This table gives the substitution energy, distance to the site's neighbours and change in volume per atom for 12 point defects in crystals that contain nitrogen. The values come from calculations with PET-OMat-S, done in UPET.

| crystal | crystal structure | defect | substitution energy (eV) | mean distance to neighbours (Å) | change in volume (%) |
|---|---|---|---|---|---|
| WN | WC type | Ta-doped, cell of 36 atoms | −2.11 | 2.2165 | 0.374 |
| MoN | P6_3mc | Nb-doped, cell of 32 atoms | −0.91 | 2.2174 | 0.658 |
| YSc4InN6 | Cm | Hf-doped, cell of 24 atoms | −0.16 | 2.2428 | 0.110 |
| Hf4C3N | R-3m | S-doped, cell of 32 atoms | 0.05 | 2.4551 | 2.249 |
| Ta4CN | P-3m1 | Nb-doped, cell of 24 atoms | 0.19 | 2.2079 | 0.171 |
| ScAlN2 | P-3m1 | Ti-doped, cell of 48 atoms | 0.22 | 2.1349 | −0.878 |
| Al3Ga5N8 | P3m1 | Ge-doped, cell of 48 atoms | 1.15 | 1.8977 | −0.125 |
| Zr5TiN6 | Pmmm | Nb-doped, cell of 24 atoms | 1.61 | 2.2688 | −0.915 |
| HfTi2CN2 | P-3m1 | Mo-doped, cell of 24 atoms | 2.18 | 2.2154 | 0.249 |
| YGa3N4 | P-43m | Co-doped, cell of 32 atoms | 3.72 | 1.9704 | −3.175 |
| ZrTi4N5 | C2/m | Pb-doped, cell of 30 atoms | 8.06 | 2.4069 | 4.807 |
| ZrTi3N4 | Pm-3m | Pb-doped, cell of 32 atoms | 8.76 | 2.2367 | 2.045 |

In this table, the substitution energy and the distance to the site's neighbours show no clear relation. Among the crystals, 3 contain zirconium. Their mean substitution energy is 6.14 eV, against 0.48 eV for the rest.